## The mean nearest-neighbour distance and effective hole mass of crystals of space group P3m1

Below are calculated mean nearest-neighbour distance and effective hole mass for 8 crystals of space group P3m1. The calculations used PBE+rVV10L and ran in VASP 6.6.1. The mean atomic mass is not a calculated result. It follows directly from each formula.

```json
[
  {"crystal": "Ga3InSe4", "mean nearest-neighbour distance (Å)": 2.527, "mean atomic mass (u)": 79.98, "hole mass (mₑ)": 0.20},
  {"crystal": "YAlInN3", "mean nearest-neighbour distance (Å)": 2.250, "mean atomic mass (u)": 45.45, "hole mass (mₑ)": 0.67},
  {"crystal": "YGaInN3", "mean nearest-neighbour distance (Å)": 2.288, "mean atomic mass (u)": 52.58, "hole mass (mₑ)": 0.68},
  {"crystal": "ScGe2SbSe5", "mean nearest-neighbour distance (Å)": 2.748, "mean atomic mass (u)": 78.54, "hole mass (mₑ)": 0.94},
  {"crystal": "WMoTe2S2", "mean nearest-neighbour distance (Å)": 2.530, "mean atomic mass (u)": 99.85, "hole mass (mₑ)": 0.97},
  {"crystal": "WMoTe2SeS", "mean nearest-neighbour distance (Å)": 2.571, "mean atomic mass (u)": 107.67, "hole mass (mₑ)": 1.13},
  {"crystal": "Mo2TeSeS2", "mean nearest-neighbour distance (Å)": 2.491, "mean atomic mass (u)": 77.10, "hole mass (mₑ)": 1.14},
  {"crystal": "WMoTe2Se2", "mean nearest-neighbour distance (Å)": 2.611, "mean atomic mass (u)": 115.49, "hole mass (mₑ)": 1.17}
]
```

There is a clear trend. A higher mean atomic mass tends to come with a larger mean nearest-neighbour distance. A few crystals may break it. WMoTe2S2 and ScGe2SbSe5 go against the trend. The mean atomic mass is 99.85 u for WMoTe2S2 and 78.54 u for ScGe2SbSe5. But the mean nearest-neighbour distance is 2.530 Å for WMoTe2S2 and 2.748 Å for ScGe2SbSe5, so it is smaller for WMoTe2S2. The mean nearest-neighbour distance ranges from 2.250 Å for YAlInN3 up to 2.748 Å for ScGe2SbSe5.

Keep in mind that a calculated crystal is not always a real one. These results do not show whether each can be made, and some exist only on paper.